This table collects calculated densities of states near the Fermi level for 10 crystals that contain boron. The method throughout is WC, and the program is Quantum ESPRESSO. Before these calculations, the structures had been relaxed with another method, r2SCAN. The mean atomic mass is given from the formula of each crystal. No calculation of the structure enters it.

```
crystal    structure  mean atomic mass (u)  DOS within 0.2 eV of the Fermi level (states/eV per atom)
NiB             Cmcm                    35                                                        0.3
ZrB2          P6/mmm                    38                                                        0.1
RuB2            Pmmn                    41                                                        0.2
Ni2B          I4/mcm                    43                                                        0.6
MoB             Cmcm                    53                                                        0.5
GaBSbN        Pmn2_1                    54                                                        0.1
LaCo2B2       I4/mmm                    56                                                        0.4
Sc3PbB         Pm-3m                    71                                                        0.3
Al2InBSb4       P3m1                    83                                                        0.1
WB          I4_1/amd                    97                                                        0.3
```

The mean atomic mass hardly differs between MoB and GaBSbN, at 53 u and 54 u. Their densities of states near the Fermi level, 0.5 states/eV per atom and 0.1 states/eV per atom, differ clearly. Sorting the table by the mean atomic mass leaves the density of states near the Fermi level without any clear pattern.